The table lists 14 crystals that contain scandium. For each crystal it gives the band gap, volume per atom and density. All values were calculated with HISS in the unnamed code.

| crystal | band gap (eV) | volume per atom (Å³) | density (g/cm³) |
|---|---|---|---|
| Sc2Ga2InN5 (C2/m) | 3.8 | 10.6 | 6.468 |
| ScVO4 (I4_1/amd) | 5.1 | 11.5 | 3.837 |
| ScAl3N4 (Amm2) | 5.1 | 11.6 | 3.246 |
| YScO3 (Pnma) | 7.3 | 12.1 | 4.983 |
| GdYSc2O6 (Pmn2_1) | 7.2 | 12.3 | 5.848 |
| GdScO3 (Pnma) | 7.1 | 12.4 | 6.692 |
| Sc3AlN4 (Amm2) | 4.1 | 13.7 | 3.304 |
| Sc3N2 (R-3m) | 0.0 | 14.1 | 3.837 |
| ScN (P4_2/mnm) | 3.8 | 14.7 | 3.329 |
| ScIn3N4 (P-43m) | 2.8 | 14.9 | 6.199 |
| Sc2Al4FeGe2 (I4/mmm) | 0.0 | 16.7 | 4.414 |
| Sc2Ga4FeGe2 (I4/mmm) | 0.0 | 16.8 | 6.256 |
| Sc3Sb2S (P-3m1) | 0.0 | 22.4 | 5.064 |
| ScCuTe2 (I-42d) | 2.2 | 30.8 | 4.906 |

The volume per atom ranges from 10.6 Å³ to 30.8 Å³. The low end is Sc2Ga2InN5. The high end is ScCuTe2. The volume per atom mostly falls as the band gap grows. A few crystals may break this pattern. GdScO3 and Sc2Ga2InN5 go against this tendency. GdScO3 has the larger band gap, 7.1 eV against 3.8 eV. Yet its volume per atom is larger, 12.4 Å³ against 10.6 Å³. GdYSc2O6 and ScVO4 are also an exception. GdYSc2O6 has the larger band gap, with 7.2 eV against 5.1 eV. Yet its volume per atom is larger, with 12.3 Å³ against 11.5 Å³.